**A survey of defect formation energy, maximum shift of a host atom and maximum gap near the Fermi level in point defects in crystals that contain germanium**

Here we compare 11 point defects in crystals that contain germanium in terms of their defect formation energy, maximum shift of a host atom and maximum gap near the Fermi level. The values were computed with PBEsol, using VASP.

```
crystal    crystal structure                                             defect  defect formation energy (eV)  max. shift of a host atom (Å)  max. gap near the Fermi level (eV)
Ge3Sn3N8                  R3                   O interstitial, cell of 29 atoms                          -0.7                            0.6                               0.769
GeSn3O8                 Pmmm         Sn vacancy (site 3 of 3), cell of 23 atoms                          12.3                            0.1                               0.957
SiGeSn2O8               Cmmm                   H interstitial, cell of 25 atoms                           1.0                            0.3                               1.502
Zn2GeO4                I-42d                  Li interstitial, cell of 29 atoms                          -0.1                            0.2                               1.846
SiGe2SnO8               Cmmm                  Li interstitial, cell of 25 atoms                           0.2                            0.2                               2.047
Zr3GeO8                I-42m  Ge-on-Zr antisite (8-fold site), cell of 24 atoms                           8.0                            0.1                               2.119
Zn4SiGeO8                I-4                       Zn vacancy, cell of 27 atoms                           6.4                            0.1                               2.448
TiGeO4                I4_1/a                Ti-on-Ge antisite, cell of 24 atoms                          -4.1                            0.1                               2.632
HfSi2GeO8               Pmm2  Ge-on-Si antisite (site 2 of 4), cell of 24 atoms                           3.3                            0.1                               2.688
Zn2SiGeN4                 Pc                Si-on-Ge antisite, cell of 32 atoms                          -2.3                            0.1                               2.782
Li4GeO4                 Cmcm         Li vacancy (site 1 of 2), cell of 35 atoms                           4.3                            1.2                               4.281
```

No clear connection between the maximum gap near the Fermi level and the maximum shift of a host atom emerges from these data. Of the crystals in the table, the Li vacancy in Li4GeO4 has the largest maximum gap near the Fermi level, at 4.281 eV, and the O interstitial in Ge3Sn3N8 the smallest, at 0.769 eV. Averaged over the 4 crystals that contain tin, the maximum gap near the Fermi level is 1.319 eV, compared with 2.685 eV for the remaining ones.